### Films that contain tantalum: work function and density of states near the Fermi level

Below are work function and density of states near the Fermi level of 16 films that contain tantalum. All values were calculated with r2SCAN+rVV10 in VASP. Before these calculations, each structure was relaxed with r2SCAN.

```
crystal           crystal structure    film  work function (eV)  DOS within 0.2 eV of the Fermi level (states/eV per atom)
TaC(001)                  rock salt   8.9 Å                3.54                                                       0.28
ZrTa2C3(001)                 I4/mmm  20.3 Å                3.70                                                       0.33
TaWSi(010)                     Ima2  12.0 Å                3.97                                                       0.65
TaWMo(100)                     Fmm2   7.9 Å                4.18                                                       0.94
TiTa2Si3Ge3(001)                 C2  20.0 Å                4.29                                                       0.46
HfTa2Ge6(001)                  C222  20.5 Å                4.33                                                       0.43
TaN(11-20)                  WC type   4.4 Å                4.36                                                       1.03
TiTaRu2(110)                 P4/mmm   4.3 Å                4.47                                                       0.77
Ta2NbCN2(010)                  Amm2  18.3 Å                4.63                                                       0.32
Ta2W2Mo(010)                     Cm   4.5 Å                4.71                                                       1.18
TaAsP(010)                     C2/m  10.0 Å                4.77                                                       0.25
TaAg(001)                    P4/nmm  18.1 Å                4.77                                                       0.95
TaSiAs(100)                  P4/nmm   5.2 Å                4.82                                                       0.77
TaNbAsP(010)                   Imm2   6.8 Å                4.87                                                       0.47
TaW(010)                       Cmme  11.5 Å                5.03                                                       0.78
HfTaB2(110)                  P4/mmm   9.3 Å                5.10                                                       0.54
```

Of all crystals here, HfTaB2(110) has the largest work function and TaC(001) the smallest. In this table the density of states near the Fermi level and the work function show no clear relation.